### Sheets that contain lead: calculated electron affinity, mean nearest-neighbour distance, ionisation energy and minimum direct gap

The following table contains calculated values of the electron affinity, mean nearest-neighbour distance, ionisation energy and minimum direct gap for 10 sheets that contain lead. The calculations were performed in SIESTA 5.4.2 with LDA.

```
crystal                    form  electron affinity (eV)  mean nearest-neighbour distance (Å)  ionisation energy (eV)  minimum direct gap (eV)
PbSe               single layer                     3.4                                 2.81                    4.62                      1.2
PbBi2Te4           single layer                     4.5                                 3.10                    5.54                      1.3
Sc2Pb2S5           single layer                     5.9                                 2.67                    6.29                      1.5
SnPb2O3                2 layers                     2.9                                 2.25                    4.01                      1.7
PbF4                   2 layers                     8.8                                 2.05                   10.75                      2.0
CdPb5O6            single layer                     2.1                                 2.25                    4.52                      2.5
PbI2      turned 180°, I over I                     3.7                                 3.19                    6.04                      2.6
PbBrF              single layer                     4.3                                 2.70                    7.17                      3.3
PbCl2              single layer                     4.4                                 2.88                    7.31                      3.5
PbClF              single layer                     4.0                                 2.65                    7.26                      4.1
```

The values of mean nearest-neighbour distance do not follow those of electron affinity in any recognizable pattern here. The largest mean nearest-neighbour distance in the table belongs to PbI2 (3.19 Å). The smallest belongs to PbF4 (2.05 Å).